## A table of densities of states near the Fermi level for crystals of space group Cm

VASP calculations at the LDA level supplied the densities of states near the Fermi level of the 18 crystals of space group Cm collected here. All geometries had first been relaxed with PBEsol, a different method from the one used here. The mean atomic mass column is read off the formula, not computed in the runs.

```
crystal      mean atomic mass (u)  DOS within 0.2 eV of the Fermi level (states/eV per atom)
NiPtRu2                    113.98                                                      1.134
ZrCu                        77.39                                                      1.002
AlCo                        42.96                                                      0.885
Ti2Ta2CN3                   63.96                                                      0.489
Ta2W2CN3                    97.95                                                      0.470
Al5CoCu                     36.77                                                      0.444
GaInSb2                    107.02                                                      0.394
Ta2Nb2CN3                   75.22                                                      0.358
VMo2Si5Ge                   50.66                                                      0.347
NbW2SiGe5                   94.65                                                      0.316
CdAg2PbTeS3                 94.89                                                      0.268
GeSnPb3                    162.59                                                      0.214
In2SbN                      91.35                                                      0.196
WSiGe                       94.85                                                      0.158
CdSnTeSe                   109.42                                                      0.152
Si2GeC                      35.20                                                      0.125
Ge9C                        66.57                                                      0.069
GeSnC3                      45.47                                                      0.057
```

GeSnC3 has the lowest density of states near the Fermi level in the set, 0.057 states/eV per atom, while that of NiPtRu2 is the highest, at 1.134 states/eV per atom. As far as this table goes, mean atomic mass and density of states near the Fermi level appear unrelated. Among the 7 crystals that contain germanium, the mean density of states near the Fermi level is 0.184 states/eV per atom, compared with 0.527 states/eV per atom among the others.